## Notes on lattice parameter b, maximum zone-centre phonon frequency without LO shift, lattice parameter a and minimum optical phonon frequency in crystals of space group C222 that contain oxygen

The table lists lattice parameter b, maximum zone-centre phonon frequency without LO shift, lattice parameter a and minimum optical phonon frequency for 12 crystals of space group C222 that contain oxygen, all calculated with PET-OMat-S in UPET 0.3.1.

| crystal | b (Å) | max. phonon at Γ, no LO shift (cm⁻¹) | a (Å) | min. optical phonon at Γ (cm⁻¹) |
|---|---|---|---|---|
| WSi2O6 | 9.94 | 1043 | 4.6190 | 49.1 |
| HfNb2O6 | 10.81 | 895 | 5.9767 | 64.9 |
| ScNb2GaO8 | 10.53 | 882 | 5.5043 | -90.8 |
| ScNb2VO8 | 10.16 | 832 | 5.5998 | 53.1 |
| HfTi2WO8 | 10.08 | 818 | 5.5497 | -71.0 |
| Hf3WO8 | 10.49 | 792 | 5.6772 | 106.8 |
| Zr2HfTiO8 | 10.50 | 791 | 5.6029 | 100.5 |
| ZrHf3O8 | 10.63 | 785 | 5.6736 | 112.5 |
| Ti3VO8 | 9.70 | 777 | 5.3748 | -329.2 |
| HfTi2MoO8 | 10.01 | 776 | 5.5338 | -97.4 |
| HfV3O8 | 9.82 | 767 | 5.4290 | -772.4 |
| HfTi2VO8 | 9.93 | 752 | 5.4492 | -266.9 |

There is a general tendency here for a larger lattice parameter b to go with a larger lattice parameter a. The trend fails for ScNb2GaO8 and ScNb2VO8. Although the lattice parameter b of ScNb2GaO8 is larger (10.53 Å, against 10.16 Å), its lattice parameter a is smaller, at 5.5043 Å against 5.5998 Å. HfNb2O6 has the largest lattice parameter a, at 5.9767 Å. WSi2O6 has the smallest, at 4.6190 Å. The table gives imaginary frequencies as negative numbers. A structure with such a mode is not stable in this form.